We look at the ionisation energy, minimum direct gap and electron affinity of 8 films that contain bromine. The numbers are calculated, not measured. The method is HSE06@PBE, and the program is GPAW. The crystal structures were relaxed beforehand with LDA.

```
crystal         crystal structure                    film  ionisation energy (eV)  minimum direct gap (eV)  electron affinity (eV)
NaYAsBr(11-20)                R3m                   4.1 Å                   4.662                    2.217                     2.4
CsPbBr3(010)                 Pnma                   4.5 Å                   6.410                    4.056                     2.4
RbGaBrF3(100)                   –  7 Å, Br at the surface                   7.822                    5.492                     2.3
K2BrCl(10-10)                R-3m                   7.6 Å                   5.998                    3.824                     2.2
Y3C2Br(11-20)               P-3m1                   7.2 Å                   2.941                    1.118                     1.8
Na2BrCl(11-20)               R-3m                  11.9 Å                   6.934                    5.257                     1.7
Na4Br2O(001)               I4/mmm                  21.8 Å                   5.417                    3.762                     1.7
RbBr(110)               CsCl type                  16.8 Å                   6.048                    4.976                     1.1
```

In this table, knowing the electron affinity of a crystal tells us little about its minimum direct gap.